**Log entry: mean nearest-neighbour distance and surface energy of films with (10-10) faces**

Calculated values, PET-OMat-S in UPET: mean nearest-neighbour distance and surface energy for 10 films with (10-10) faces, one row per crystal.

| crystal | crystal structure | film | mean nearest-neighbour distance (Å) | surface energy (J/m²) |
|---|---|---|---|---|
| TiTa2C3(10-10) | P-3m1 | 5.4 Å | 2.03 | 3.420 |
| Ta2NbC3(10-10) | P-3m1 | 5.4 Å | 2.06 | 3.054 |
| Hf2S(10-10) | P6_3/mmc | 11.7 Å | 2.58 | 1.857 |
| FeGe(10-10) | P6/mmm | 10.0 Å | 2.43 | 1.459 |
| InNi3(10-10) | P6_3/mmc | 9.1 Å | 2.49 | 1.283 |
| Pd(10-10) | hcp | 19.2 Å | 2.75 | 1.282 |
| LiNbS2(10-10) | P6_3/mmc | 5.8 Å | 2.44 | 1.225 |
| NbMnAs2(10-10) | P-3m1 | 9.3 Å | 2.51 | 0.955 |
| Al(10-10) | hcp | 7.4 Å | 2.79 | 0.752 |
| Sr(10-10) | hcp | 14.5 Å | 4.20 | 0.276 |

I see a tendency for the mean nearest-neighbour distance to be smaller where the surface energy is higher. Hf2S(10-10) and LiNbS2(10-10) do not fit the trend: surface energy 1.857 J/m² against 1.225 J/m², yet mean nearest-neighbour distance 2.58 Å against 2.44 Å, so the mean nearest-neighbour distance of Hf2S(10-10) is larger.